Here we collect the minimum direct gap, ionisation energy, electron affinity and mean nearest-neighbour distance of 11 films that contain cadmium. The values come from calculations with r2SCAN, run in VASP.

\begin{tabular}{lrrrrrr}
\hline
crystal & crystal structure & film & minimum direct gap (eV) & ionisation energy (eV) & electron affinity (eV) & mean nearest-neighbour distance (Å) \\
\hline
ZnCdO2(010) & Cm & 5.1 Å & 1.370 & 5.911 & 4.55 & 1.9705 \\
CdO(001) & rock salt & 11.8 Å & 1.506 & 4.984 & 4.79 & 2.3578 \\
CdSnP2(110) & I-42d & 8.3 Å & 1.391 & 5.474 & 4.32 & 2.4989 \\
Cd5HgS6(010) & Cm & 18.9 Å & 1.480 & 6.088 & 4.61 & 2.5178 \\
Cd2SeS(11-20) & P3m1 & 8.4 Å & 2.137 & 6.247 & 4.11 & 2.5274 \\
ZnCd2TeSe2(11-20) & P3m1 & 8.8 Å & 1.835 & 5.814 & 3.98 & 2.5444 \\
Na4ZnCdS4(001) & I222 & 21.8 Å & 2.719 & 5.047 & 2.33 & 2.5491 \\
CdHgTeS(11-20) & R3m & 8.9 Å & 1.429 & 5.585 & 4.16 & 2.5879 \\
Cd4Te2SeS(11-20) & R3m & 4.4 Å & 2.367 & 5.838 & 3.47 & 2.6135 \\
Cd3TeSe2(10-10) & P6\_3mc & 11.4 Å & 1.278 & 5.560 & 4.28 & 2.6545 \\
CdTe(11-20) & wurtzite & 9.2 Å & 2.068 & 5.687 & 3.62 & 2.7873 \\
\hline
\end{tabular}

The minimum direct gap is largest for Na4ZnCdS4(001), at 2.719 eV. It is smallest for Cd3TeSe2(10-10), at 1.278 eV. The minimum direct gap and the electron affinity tend to move in opposite directions. A larger minimum direct gap usually goes with a smaller electron affinity. An exception is CdO(001). Its minimum direct gap of 1.506 eV is larger than the 1.278 eV of Cd3TeSe2(10-10). Its electron affinity of 4.79 eV is larger than the 4.28 eV of Cd3TeSe2(10-10). The mean minimum direct gap is 2.026 eV for the 5 crystals that contain sulfur. It is 1.575 eV for the remaining ones.